### Formation energy, effective electron mass and effective hole mass calculated for crystals of space group Cm

This table reports the formation energy, effective electron mass and effective hole mass of 6 crystals of space group Cm, calculated with r2SCAN using GPAW 26.7.0. The mean atomic mass is not a calculated result but follows directly from the chemical formula.

| crystal | formation energy (eV/atom) | electron mass (mₑ) | mean atomic mass (u) | hole mass (mₑ) |
|---|---|---|---|---|
| CdHgPbTe2Se | -0.42 | 0.25 | 142 | 0.611 |
| Al6SbAs3P2 | -0.58 | 0.33 | 48 | 0.329 |
| Zn3CdHg2S6 | -0.69 | 0.13 | 75 | 0.329 |
| Sc2TaNbO8 | -3.29 | 1.08 | 41 | 7.404 |
| Zn5HgTe6 | -0.51 | 0.09 | 108 | 0.201 |
| ZnCd6Te6Se | -0.59 | 0.09 | 113 | 0.211 |

There is a general tendency for the mean atomic mass to be higher where the formation energy is higher. This does not hold for Al6SbAs3P2 compared with Zn3CdHg2S6. With a higher formation energy, -0.58 eV/atom versus -0.69 eV/atom, Al6SbAs3P2 nonetheless has a lower mean atomic mass, 48 u versus 75 u.